### Computed values of distance to the site's neighbours and change in volume per atom for nitrogen-doped crystals

Values of distance to the site's neighbours and change in volume per atom are given for 15 nitrogen-doped crystals. All were obtained from r2SCAN calculations performed with VASP 6.6.1.

| crystal | crystal structure | defect | mean distance to neighbours (Å) | change in volume (%) |
|---|---|---|---|---|
| ReMoTe2S2 | Imm2 | N-doped, cell of 24 atoms | 1.9886 | -0.7 |
| ReSeS | F-43m | N-doped, cell of 24 atoms | 2.0531 | -1.7 |
| Al6O | R-3m | N-doped, cell of 28 atoms | 1.7844 | 0.5 |
| TiO | Pm-3m | N-doped, cell of 24 atoms | 1.9878 | 0.3 |
| SiC | P3m1 | N-doped, cell of 40 atoms | 1.9201 | -0.5 |
| Mo2C | Pbcn | N-doped, cell of 24 atoms | 2.1085 | -0.3 |
| ScTlS2 | P6_3/mmc | N-doped, cell of 32 atoms | 2.0860 | -2.3 |
| InCu7O4 | C2/m | N-doped, cell of 24 atoms | 1.8187 | -1.9 |
| HfIrRu2O8 | Immm | N-doped, cell of 24 atoms | 1.9810 | 0.6 |
| WC | WC type | N-doped, cell of 36 atoms | 2.2006 | -0.2 |
| HfO2 | P2_1/c | N-doped, cell of 24 atoms | 2.2290 | 1.0 |
| HfTiW2O8 | Cmmm | N-doped, cell of 24 atoms | 2.0490 | 0.1 |
| HfWC | P3m1 | N-doped, cell of 27 atoms | 2.1986 | -0.4 |
| Ti3NbC4 | Pmmm | N-doped, cell of 32 atoms | 2.2057 | -0.3 |
| Si4Ge3Sn5 | P3m1 | N-doped, cell of 36 atoms | 2.1886 | -3.3 |

The largest and smallest values of the distance to the site's neighbours are those of N-doped HfO2 (2.2290 Å) and N-doped Al6O (1.7844 Å). Among the crystals listed, the change in volume per atom gives no clear indication of the distance to the site's neighbours.